The table below covers 10 point defects in crystals that contain boron and gives the density of states near the Fermi level and maximum atomic spin moment of each. r2SCAN calculations in VASP 6.6.1 supply every value. All structures use geometries that PBEsol relaxed beforehand.

```
crystal     crystal structure                                     defect  DOS within 0.4 eV of the Fermi level (states/eV per atom)  max. spin moment of an atom (μB)
EuB6                    Pm-3m                 Sr-doped, cell of 28 atoms                                                      0.543                             6.427
Fe6Ge2B                 P-62m        Fe-on-Ge antisite, cell of 27 atoms                                                      0.502                             2.816
MnB2                   P6/mmm                B vacancy, cell of 23 atoms                                                      0.249                             2.668
Fe5SiB2                I4/mcm                 Ga-doped, cell of 32 atoms                                                      0.546                             2.490
FeB                      Cmcm                                     25% Cr                                                      0.437                             2.048
Mn2AlB2                  Cmmm                 Fe-doped, cell of 25 atoms                                                      0.359                             1.674
Fe2CoNi3B6               Amm2                 Pd-doped, cell of 24 atoms                                                      0.307                             1.667
Co2B                   I4/mcm                  O-doped, cell of 24 atoms                                                      0.732                             1.643
AlFe2B2                  Cmmm                                      25% C                                                      0.271                             1.602
UWB4                     Cmmm  B vacancy (site 1 of 3), cell of 23 atoms                                                      0.570                             1.601
```

The maximum atomic spin moment varies without any clear dependence on the density of states near the Fermi level. At 0.732 states/eV per atom, the density of states near the Fermi level of O-doped Co2B is the highest in the table. The B vacancy in MnB2 sits at the other end with 0.249 states/eV per atom.